Films that contain oxygen compared by electron affinity, band gap and ionisation energy

For 8 films that contain oxygen the table gives electron affinity, band gap and ionisation energy, each value calculated at the HSE06 level with VASP. All crystal structures had been relaxed with PBEsol before these calculations were run.

| crystal | crystal structure | film | electron affinity (eV) | band gap (eV) | ionisation energy (eV) |
|---|---|---|---|---|---|
| NaAlO2(11-20) | R-3m | 8.6 Å | 1.61 | 4.520 | 6.13 |
| KTi2AlO6(110) | Amm2 | 6.4 Å | 3.06 | 1.532 | 4.59 |
| ZrGeO4(001) | I4_1/a | 7.9 Å | 3.07 | 5.627 | 8.70 |
| Sc2GaInO6(10-10) | P-3m1 | 8.7 Å | 3.39 | 3.448 | 6.84 |
| ZrTiO4(100) | C2/m | 10.1 Å | 3.48 | 3.463 | 6.95 |
| TaVO5(010) | P2_1/m | 7.4 Å | 4.59 | 3.085 | 7.68 |
| SnSiO4(110) | C222_1 | 15.3 Å | 5.29 | 4.274 | 9.56 |
| SnO2(0001) | P3_221 | 6.3 Å | 6.07 | 2.937 | 9.01 |

The ionisation energy and the electron affinity go the same way on the whole, in that the higher the one, the larger the other, as a rule rather than without fail. The tendency does not hold for every pair. ZrGeO4(001) has the higher ionisation energy (8.70 eV against 6.95 eV for ZrTiO4(100)), yet its electron affinity of 3.07 eV is smaller than that of ZrTiO4(100), at 3.48 eV.